Calculations with PBEsol in the unnamed plane-wave code were carried out for 19 crystals of space group I-4 that contain phosphorus, and the resulting mean nearest-neighbour distance, density and band gap are collected in the table. Unlike the other columns, the mean atomic mass is taken from the formula rather than from the calculations.

\begin{tabular}{lrrrr}
\hline
crystal & mean nearest-neighbour distance (Å) & density (g/cm³) & mean atomic mass (u) & band gap (eV) \\
\hline
Fe3P & 2.23 & 7.723 & 49.6 & 0.000 \\
CuAu2PS4 & 2.21 & 6.722 & 77.1 & 0.228 \\
In5As4P & 2.59 & 5.442 & 90.5 & 0.000 \\
Zn2GePbP4 & 2.38 & 5.153 & 66.8 & 0.357 \\
In5AsP4 & 2.55 & 4.953 & 77.3 & 0.375 \\
CdCuGe2P4 & 2.31 & 4.581 & 55.6 & 0.000 \\
ZnCdGe2P4 & 2.36 & 4.441 & 55.9 & 1.006 \\
Ga5AsP4 & 2.36 & 4.417 & 54.7 & 1.415 \\
Cu2SiSnP4 & 2.28 & 4.339 & 49.7 & 0.000 \\
ZnBeGeSnP4 & 2.25 & 4.128 & 48.7 & 0.991 \\
MgCdGe2P4 & 2.38 & 3.827 & 50.7 & 1.319 \\
Be2SiSnP4 & 2.21 & 3.339 & 36.1 & 0.760 \\
Mg2GeSnP4 & 2.41 & 3.232 & 45.5 & 1.483 \\
MgZnSiGeP4 & 2.31 & 3.218 & 39.3 & 1.213 \\
InPS4 & 2.13 & 3.176 & 45.7 & 2.247 \\
BPO4 & 1.48 & 2.748 & 17.6 & 7.330 \\
Li2CuPS4 & 2.18 & 2.692 & 29.6 & 2.059 \\
Al5AsP4 & 2.38 & 2.651 & 33.4 & 1.415 \\
CsP4F13 & 1.74 & 2.592 & 28.0 & 4.548 \\
\hline
\end{tabular}

A larger band gap mostly goes together with a lower density in this table. A counterexample is given by In5AsP4 and Cu2SiSnP4. Although In5AsP4 has the larger band gap (0.375 eV against 0.000 eV), a higher density is obtained for it (4.953 g/cm³ against 4.339 g/cm³). This is also observed for Ga5AsP4 and Be2SiSnP4. Here, Ga5AsP4 is found to have the larger band gap of the two (1.415 eV, against 0.760 eV for Be2SiSnP4), but a density of 4.417 g/cm³, which is higher than the 3.339 g/cm³ of Be2SiSnP4.